**Calculation of mean nearest-neighbour distance and electron mean free path at 300 K for crystals that contain titanium**

For 7 crystals that contain titanium, the mean nearest-neighbour distance and electron mean free path at 300 K were calculated with PBEsol using the unnamed plane-wave code, and the values are given below.

| crystal | structure | mean nearest-neighbour distance (Å) | electron mean free path at 300 K (nm) |
|---|---|---|---|
| Ti4InSnC2 | P-6m2 | 2.33 | 11 |
| TiW7 | Im-3m | 2.73 | 24 |
| TiTaGe2 | P4mm | 2.64 | 6 |
| Ti2TaGe6 | C222 | 2.65 | 11 |
| Ti4AlSiN2 | P-6m2 | 2.23 | 7 |
| HfTiSi4 | F222 | 2.57 | 12 |
| TiTaW2 | Cmm2 | 2.72 | 4 |

For TiW7 an electron mean free path at 300 K of 24 nm was obtained, the longest in the set, and for TiTaW2 one of 4 nm, the shortest. In this set, the mean nearest-neighbour distance and the electron mean free path at 300 K appear to be unrelated. For TiW7 and TiTaW2, the mean nearest-neighbour distances of 2.73 Å and 2.72 Å are close, whereas the electron mean free paths at 300 K, 24 nm and 4 nm, are not. The 3 crystals that contain tantalum have a mean electron mean free path at 300 K of 7 nm. For the others, the mean is 14 nm.